## Calculated change in volume per atom, maximum gap near the Fermi level and substitution energy of niobium-doped crystals

The table below lists the change in volume per atom, maximum gap near the Fermi level and substitution energy of 10 niobium-doped crystals, all calculated with r2SCAN+D3(BJ) in VASP.

| crystal | crystal structure | defect | change in volume (%) | max. gap near the Fermi level (eV) | substitution energy (eV) |
|---|---|---|---|---|---|
| SiS2 | CdI2 type | Nb-doped, cell of 27 atoms | 2.449 | 0.896 | -0.321 |
| PtSnSe2S2 | P2/m | Nb-doped, cell of 24 atoms | 1.746 | 0.315 | -0.860 |
| GaSe | P-6m2 | Nb-doped, cell of 32 atoms | 0.790 | 0.768 | 1.996 |
| MoS2 | P6_3/mmc | Nb-doped, cell of 24 atoms | 0.399 | 0.486 | -0.628 |
| WMoS4 | P-6m2 | Nb-doped, cell of 24 atoms | 0.372 | 0.397 | -0.862 |
| WS2 | P6_3/mmc | Nb-doped, cell of 24 atoms | 0.368 | 0.690 | -0.869 |
| W3MoS8 | Pmm2 | Nb-doped, cell of 24 atoms | 0.354 | 0.535 | -0.865 |
| WSeS | P-6m2 | Nb-doped, cell of 24 atoms | 0.350 | 0.850 | -1.199 |
| WMoSeS3 | P3m1 | Nb-doped, cell of 24 atoms | 0.337 | 0.627 | -1.034 |
| Mo2TeS3 | P3m1 | Nb-doped, cell of 24 atoms | 0.325 | 0.398 | -1.136 |

Looking down the change in volume per atom column, the values run from 0.325 % for Nb-doped Mo2TeS3 up to 2.449 % for Nb-doped SiS2. As a general tendency, where the change in volume per atom is larger, the substitution energy is higher too. This does not hold for every pair. Although the change in volume per atom of Nb-doped SiS2 (2.449 %) is larger than that of Nb-doped GaSe (0.790 %), the substitution energy of Nb-doped SiS2 is lower: -0.321 eV against 1.996 eV. Averaged over the 5 crystals that contain tungsten, the change in volume per atom comes to 0.356 %, compared with 1.142 % for the rest.